Point defects in crystals that contain oxygen: maximum atomic spin moment and distance to the site's neighbours

Each row of the table is one of 16 point defects in crystals that contain oxygen, and the columns give the maximum atomic spin moment and distance to the site's neighbours. These numbers were not measured but calculated, with PBEsol in the unnamed code.

| crystal | crystal structure | defect | max. spin moment of an atom (μB) | mean distance to neighbours (Å) |
|---|---|---|---|---|
| MgTiO3 | – | As-doped, sheet, cell of 30 atoms | 0.35 | 2.725 |
| Ba2ZrO4 | I4/mmm | P-doped, cell of 35 atoms | 0.41 | 2.485 |
| Li2O | Pnma | Cd-doped, cell of 48 atoms | 0.16 | 2.346 |
| ZrO2 | Pca2_1 | 25% Ca | 0.53 | 2.345 |
| Ti2O | CdI2 type | Mn-doped, cell of 27 atoms | 2.89 | 2.252 |
| Mg2SiO4 | P-3m1 | 12.5% Na | 0.12 | 2.235 |
| MgO | rock salt | Rh-doped, cell of 54 atoms | 0.68 | 2.181 |
| YAlO3 | Pnma | Sn-doped, cell of 40 atoms | 0.22 | 2.149 |
| ScTaO4 | P2/c | Hf-doped, cell of 24 atoms | 0.12 | 2.083 |
| CoO | R-3m | Li-doped, cell of 28 atoms | 2.31 | 2.083 |
| SnSiO4 | Cmmm | 6.25% N | 0.61 | 2.052 |
| Ba2TaAlO6 | Fm-3m | Zn-doped, cell of 40 atoms | 0.12 | 2.040 |
| HfO2 | P4_2/nmc | 6.25% W | 1.07 | 2.021 |
| TiO2 | P6_422 | 5.56% F | 0.15 | 1.934 |
| LaAlO3 | R-3c | 7.14% Ni | 0.75 | 1.930 |
| Si2CO6 | C2 | 25% B | 0.15 | 1.452 |

Among these crystals, the distance to the site's neighbours is largest for As-doped MgTiO3, where it reaches 2.725 Å. It is smallest for Si2CO6 with 25% B, at 1.452 Å. If we compare the distance to the site's neighbours with the maximum atomic spin moment, no clear pattern appears. Knowing one of them here does not tell us much about the other. If we pick out the 3 crystals that contain magnesium, their mean distance to the site's neighbours comes to 2.380 Å. The others have a mean distance to the site's neighbours of 2.090 Å.